## A table of crystals that contain scandium with their band gap and effective hole mass

Calculations with r2SCAN+rVV10 in VASP supply the band gap and effective hole mass of 8 crystals that contain scandium, and these values make up the table below. The geometries were not optimized anew: they had been relaxed beforehand with PBE+D3(BJ).

```
crystal	structure	band gap (eV)	hole mass (mₑ)
ScCl3	R-3	4.1	1.64
Sc2Se3	R-3m	1.3	0.68
Sc2Bi2Te3S3	Cm	0.9	0.43
ScBiTeSe2	R3m	0.9	0.23
ScBi2SbTe3S3	Cm	0.7	0.23
ScAsTeSe2	R3m	0.7	0.41
ScSb3Te4Se2	Pm	0.6	0.14
ScInTeSe2	R3m	0.4	0.36
```

Of the crystals in the table, ScCl3 has the largest band gap, at 4.1 eV, and ScInTeSe2 the smallest, at 0.4 eV. In most cases, the crystals whose effective hole mass is larger are also those whose band gap is larger. Consider, as a counterexample, ScAsTeSe2 and ScBiTeSe2. The effective hole mass is 0.41 mₑ for ScAsTeSe2 and 0.23 mₑ for ScBiTeSe2, whereas the band gap is 0.7 eV and 0.9 eV, so the band gap of ScAsTeSe2 is smaller despite its larger effective hole mass. The mean band gap is 0.8 eV among the 5 crystals that contain selenium and 1.9 eV among the rest.